**Computed formation energy, volume per atom, transverse speed of sound and Poisson's ratio for a set of crystals of space group C2/m that contain aluminium**

The table below lists the formation energy, volume per atom, transverse speed of sound and Poisson's ratio of 7 crystals of space group C2/m that contain aluminium, all calculated with MACE-MPA-0 in MACE 0.3.16.

```
crystal,formation energy (eV/atom),volume per atom (Å³),transverse speed of sound (km/s),Poisson's ratio
Al4Cu,-0.0291,15.447,2.288,0.394
Al5Cu,-0.0137,15.558,2.481,0.380
BaSrAl8,-0.2345,22.928,2.970,0.280
Al4GeO8,-2.8572,10.211,4.971,0.263
Al7Ni,-0.0951,15.296,2.838,0.368
MgAl10In,0.0499,17.635,2.576,0.365
LaLuSc2Al4O12,-3.3559,11.445,4.008,0.288
```

The highest Poisson's ratio in the table belongs to Al4Cu, at 0.394, and the lowest Poisson's ratio to Al4GeO8, at 0.263. In most rows, Poisson's ratio and transverse speed of sound pull in opposite directions: a higher Poisson's ratio usually comes with a lower transverse speed of sound. One pair that goes against it is Al7Ni and MgAl10In. Although Al7Ni has the higher Poisson's ratio, 0.368 compared with 0.365, its transverse speed of sound of 2.838 km/s is higher than the 2.576 km/s of MgAl10In.